Minimum optical phonon frequency and shear modulus of crystals of space group R3

Here are minimum optical phonon frequency and shear modulus for 11 crystals of space group R3. Every value was calculated with SevenNet-0, using SevenNet.

```
crystal         min. optical phonon at Γ (cm⁻¹)  shear modulus (GPa)
GaIn2BiSe6                                 26.2                    7
Ba3CaMg2B3O9F3                             45.4                   24
Li2Ta3NbAg2O12                             63.2                   44
CoSnBi2O6                                  74.5                   29
MgZn5S6                                    79.1                   28
Ti2GaCuO6                                  80.2                   52
MgHfCdGeO6                                 86.3                   79
LiHf2InO6                                 100.3                   51
MgZn5O6                                   101.5                   40
AlIn3O6                                   123.3                   64
Li2NbOsO6                                 138.6                   65
```

- Of all entries, MgHfCdGeO6 shows the highest shear modulus, 79 GPa, and GaIn2BiSe6 the lowest, 7 GPa.
- Crystals with a higher shear modulus mostly have a higher minimum optical phonon frequency as well, though not in every case.
- Compare Ti2GaCuO6 with MgZn5O6: Ti2GaCuO6 has the higher shear modulus, 52 GPa against 40 GPa, while its minimum optical phonon frequency of 80.2 cm⁻¹ is lower than the 101.5 cm⁻¹ of MgZn5O6.

These results say nothing about whether all the crystals can be made, and some of them exist only on paper.